## Films with (100) faces: density of states near the Fermi level, work function and mean nearest-neighbour distance

Below are density of states near the Fermi level, work function and mean nearest-neighbour distance of 13 films with (100) faces, calculated with r2SCAN using the unnamed plane-wave code.

<table>
<tr><th>crystal</th><th>crystal structure</th><th>film</th><th>DOS within 0.2 eV of the Fermi level (states/eV per atom)</th><th>work function (eV)</th><th>mean nearest-neighbour distance (Å)</th></tr>
<tr><td>LuC2(100)</td><td>I4/mmm</td><td>8.8 Å</td><td>0.3</td><td>3.29</td><td>1.659</td></tr>
<tr><td>Ta2AsP(100)</td><td>Imm2</td><td>10.1 Å</td><td>0.4</td><td>4.79</td><td>2.495</td></tr>
<tr><td>NiPdSi2(100)</td><td>Pmn2_1</td><td>10.2 Å</td><td>0.4</td><td>4.72</td><td>2.295</td></tr>
<tr><td>SrCu2Sb2(100)</td><td>P4/nmm</td><td>4.5 Å</td><td>0.4</td><td>3.92</td><td>2.670</td></tr>
<tr><td>ZrAl3(100)</td><td>I4/mmm</td><td>8.0 Å</td><td>0.5</td><td>4.31</td><td>2.821</td></tr>
<tr><td>Al4Cu3Ir2(100)</td><td>–</td><td>9 Å, Ir at the surface</td><td>0.5</td><td>4.96</td><td>2.371</td></tr>
<tr><td>NbSi2(100)</td><td>I4/mmm</td><td>8.2 Å</td><td>0.5</td><td>4.48</td><td>2.575</td></tr>
<tr><td>TiSiGe(100)</td><td>C2/c</td><td>4.2 Å</td><td>0.5</td><td>4.69</td><td>2.458</td></tr>
<tr><td>NiPtGe(100)</td><td>Pmmn</td><td>5.6 Å</td><td>0.6</td><td>4.92</td><td>2.344</td></tr>
<tr><td>Ti2Mo2CN(100)</td><td>I-4m2</td><td>8.5 Å</td><td>0.7</td><td>3.88</td><td>2.016</td></tr>
<tr><td>Ni2B(100)</td><td>I4/mcm</td><td>9.9 Å</td><td>0.7</td><td>4.39</td><td>2.028</td></tr>
<tr><td>LaRu2As2(100)</td><td>I4/mmm</td><td>4.2 Å</td><td>0.8</td><td>3.93</td><td>2.521</td></tr>
<tr><td>Ta5Nb2W7(100)</td><td>–</td><td>11 Å, Nb at the surface</td><td>1.1</td><td>3.87</td><td>2.704</td></tr>
</table>

ZrAl3(100) and LuC2(100) mark the two ends of the range in mean nearest-neighbour distance, with 2.821 Å and 1.659 Å. In this table, mean nearest-neighbour distance and density of states near the Fermi level show no clear relation. Ta2AsP(100) and LaRu2As2(100) have nearly the same mean nearest-neighbour distance, 2.495 Å and 2.521 Å, but clearly different densities of states near the Fermi level, 0.4 states/eV per atom and 0.8 states/eV per atom.